**Selected crystals of four elements and their calculated minimum optical phonon frequency, elastic constant C33 and elastic constant C11**

For 9 crystals of four elements, the minimum optical phonon frequency, elastic constant C33 and elastic constant C11 given here were obtained from calculations with PET-OMAD-S, performed in UPET 0.3.1.

| crystal | min. optical phonon at Γ (cm⁻¹) | C33 (GPa) | C11 (GPa) |
|---|---|---|---|
| LiZn2InSe4 (I-42m) | 64.8 | 67 | 61.7 |
| HgPbTeS (R3m) | 64.4 | 79 | 70.8 |
| GaSbAsP (R3m) | 49.7 | 46 | 77.6 |
| Ge4SnTe2Se3 (R3m) | 39.1 | 43 | 87.8 |
| Al3Ga2BSb6 (P3m1) | 28.9 | 121 | 91.0 |
| Zn3Be2TeS4 (R3m) | 47.5 | 147 | 125.3 |
| PdPtSbP (P3m1) | 54.7 | 173 | 149.5 |
| Y2ScAlN4 (R-3m) | 102.1 | 380 | 323.9 |
| YSc2InN4 (R-3m) | 101.2 | 348 | 345.4 |

As a rule, though with some deviations, the crystals whose elastic constant C11 is higher are also those whose elastic constant C33 is higher. Ge4SnTe2Se3 and LiZn2InSe4 do not follow the tendency. The elastic constant C11 is 87.8 GPa for Ge4SnTe2Se3 and 61.7 GPa for LiZn2InSe4, so higher for Ge4SnTe2Se3, while the elastic constant C33 of Ge4SnTe2Se3 (43 GPa) is lower than that of LiZn2InSe4 (67 GPa). The highest elastic constant C33 in the table belongs to Y2ScAlN4, with 380 GPa. The lowest elastic constant C33 is that of Ge4SnTe2Se3, with 43 GPa.